### Calculated Young's modulus, lattice parameter a and maximum zone-centre phonon frequency without LO shift of crystals of the Cu3Au type

Using PET-OMAD-S in UPET 0.3.1, we obtained the Young's modulus, lattice parameter a and maximum zone-centre phonon frequency without LO shift of 10 crystals of the Cu3Au type. The table shows them.

```
crystal,Young's modulus (GPa),a (Å),"max. phonon at Γ, no LO shift (cm⁻¹)"
NbRh3,365.48,3.844,214
LiPt3,262.05,3.824,376
TiPd3,247.72,3.867,210
Ni3Sn,216.24,3.677,258
InPt3,166.65,3.991,184
Ag3Au,112.10,4.053,169
LiAu3,111.94,3.981,288
V3Ag,69.64,3.818,279
LaSn3,45.28,4.739,139
YSn3,25.98,4.646,151
```

Lattice parameter a and maximum zone-centre phonon frequency without LO shift mostly run in opposite directions. A larger lattice parameter a usually comes with a lower maximum zone-centre phonon frequency without LO shift. Compare LiPt3 with Ni3Sn. The lattice parameter a of LiPt3 is larger, at 3.824 Å against 3.677 Å. But its maximum zone-centre phonon frequency without LO shift is higher, at 376 cm⁻¹ against 258 cm⁻¹.